With r2SCAN in VASP, the formation energy, mean nearest-neighbour distance and density were calculated for 17 crystals of space group I4/mmm that contain platinum. The table collects the results. The column for mean atomic mass comes straight from the formula of each crystal, not from the calculations.

| crystal | formation energy (eV/atom) | mean nearest-neighbour distance (Å) | mean atomic mass (u) | density (g/cm³) |
|---|---|---|---|---|
| Cu2Pt2Te3S | -0.043 | 2.614 | 117 | 9.9 |
| Cu2Pt2TeS3 | -0.050 | 2.510 | 93 | 9.2 |
| Cu8Pt | -0.074 | 2.515 | 78 | 10.9 |
| Pt2W | -0.209 | 2.739 | 191 | 20.4 |
| VPt8 | -0.296 | 2.707 | 179 | 19.8 |
| Ni2PtSi6 | -0.355 | 2.361 | 53 | 6.3 |
| Co2Pt3Si10 | -0.442 | 2.373 | 66 | 7.5 |
| Co3Pt2Si10 | -0.444 | 2.324 | 57 | 6.8 |
| V3Pt4 | -0.470 | 2.600 | 133 | 15.1 |
| TiPt8 | -0.488 | 2.729 | 179 | 19.5 |
| Al2Ni5Pt | -0.502 | 2.534 | 68 | 9.6 |
| Mn4Pt5 | -0.568 | 2.734 | 133 | 14.6 |
| Nb3Pt4 | -0.667 | 2.726 | 151 | 15.1 |
| Ta3Pt4 | -0.728 | 2.720 | 189 | 19.0 |
| TaPt2 | -0.807 | 2.743 | 190 | 19.5 |
| CaPt2P2 | -0.824 | 2.500 | 98 | 9.7 |
| Ba3PtO4 | -2.326 | 2.312 | 84 | 7.6 |

At the top end of the density range stands Pt2W with 20.4 g/cm³. The bottom end is Ni2PtSi6 with 6.3 g/cm³. Crystals with a higher density mostly have a higher mean atomic mass as well, though the rule does not hold for every pair.

For Cu8Pt and Cu2Pt2TeS3 the tendency is reversed: density 10.9 g/cm³ against 9.2 g/cm³, mean atomic mass 78 u against 93 u, so Cu8Pt has the higher density but the lower mean atomic mass. The lower density of Cu2Pt2TeS3, despite heavier atoms than in Cu8Pt, comes from the space each atom occupies. In Cu2Pt2TeS3 this is 16.7 Å³, against 12.0 Å³ in Cu8Pt. Al2Ni5Pt and Ba3PtO4 form a further exception. The density of Al2Ni5Pt, 9.6 g/cm³, is higher than the 7.6 g/cm³ of Ba3PtO4, whereas the mean atomic mass of Al2Ni5Pt, 68 u, is lower than the 84 u of Ba3PtO4. More room per atom makes Ba3PtO4 less dense than Al2Ni5Pt, despite its heavier atoms. The volume per atom is 18.2 Å³ for Ba3PtO4 and 11.7 Å³ for Al2Ni5Pt. The 3 crystals that contain silicon have a mean density of 6.9 g/cm³. For the others, the mean is 14.3 g/cm³.